Films that contain fluorine and their calculated surface energy and band gap

For 7 films that contain fluorine, I computed the surface energy and band gap with SIESTA at the PBEsol+D3(BJ) level, and the results are collected in the following table.

| crystal | crystal structure | film | surface energy (J/m²) | band gap (eV) |
|---|---|---|---|---|
| LuOF(0001) | R-3m | 18.6 Å | 1.6 | 4.67 |
| LaOF(0001) | R-3m | 20.1 Å | 1.3 | 4.10 |
| LaAgF4(11-20) | R-3m | 4.1 Å | 0.7 | 3.73 |
| SrF2(111) | fluorite | 13.3 Å | 0.7 | 6.82 |
| RbLaF4(11-20) | R-3m | 6.2 Å | 0.7 | 5.98 |
| ZnHgF4(100) | Cmmm | 7.0 Å | 0.6 | 2.19 |
| KSbF6(001) | Fm-3m | 13.6 Å | 0.2 | 4.74 |

Among these crystals, the surface energy reaches its maximum of 1.6 J/m² for LuOF(0001) and its minimum of 0.2 J/m² for KSbF6(001). I find no clear connection between the band gap and the surface energy of these crystals. LuOF(0001) and KSbF6(001) are almost alike in band gap, at 4.67 eV and 4.74 eV, while their surface energy differs clearly, being 1.6 J/m² for LuOF(0001) and 0.2 J/m² for KSbF6(001).